This exercise uses 7 crystals of two elements. Their Poisson's ratios come from calculations with PBEsol in Quantum ESPRESSO 7.5. The mean atomic mass does not come from the calculations. It is found from the formula alone.

\begin{tabular}{lrrr}
\hline
crystal & structure & mean atomic mass (u) & Poisson's ratio \\
\hline
AuSb2 & Pa-3 & 146.83 & 0.35 \\
TaO & Pm-3m & 98.47 & 0.24 \\
V3Au & Pm-3n & 87.45 & 0.34 \\
CrMo & CsCl type & 73.97 & 0.31 \\
Ca2Sn & antifluorite & 66.29 & 0.23 \\
Si3Ge & Fmm2 & 39.22 & 0.27 \\
CrSi2 & P6\_222 & 36.06 & 0.19 \\
\hline
\end{tabular}

Crystals with a higher mean atomic mass mostly have a higher Poisson's ratio as well. Compare TaO and CrMo. The mean atomic mass is higher for TaO, 98.47 u against 73.97 u. Still, the Poisson's ratio of TaO is lower, 0.24 against 0.31. The Poisson's ratio ranges from 0.19 for CrSi2 to 0.35 for AuSb2.